## Calculated minimum direct gap, mean nearest-neighbour distance and lattice parameter b of crystals of space group Amm2 that contain oxygen

The table below lists the minimum direct gap, mean nearest-neighbour distance and lattice parameter b of 7 crystals of space group Amm2 that contain oxygen, all of which were calculated with AM05 in SIESTA.

```
crystal    minimum direct gap (eV)  mean nearest-neighbour distance (Å)   b (Å)
KLaTi2O6                       2.2                                 2.07  5.5159
PbTiO3                         2.2                                 2.01  5.5976
RbNbO3                         2.9                                 2.09  5.8039
GeSnO3                         2.0                                 1.99  5.8502
NbSn2BiO6                      2.2                                 2.05  6.4617
Li2NbVO6                       2.3                                 1.82  6.4909
MgZn3O4                        1.5                                 1.95  7.8094
```

As a rule, though not without exceptions, the crystals with a larger mean nearest-neighbour distance are those with a smaller lattice parameter b. An exception to the trend appears when RbNbO3 is compared with KLaTi2O6. The mean nearest-neighbour distance of RbNbO3, 2.09 Å, is larger than that of KLaTi2O6, 2.07 Å, and still its lattice parameter b is larger, 5.8039 Å against 5.5159 Å. Within the table, MgZn3O4 has the largest lattice parameter b, at 7.8094 Å, while KLaTi2O6 has the smallest, at 5.5159 Å.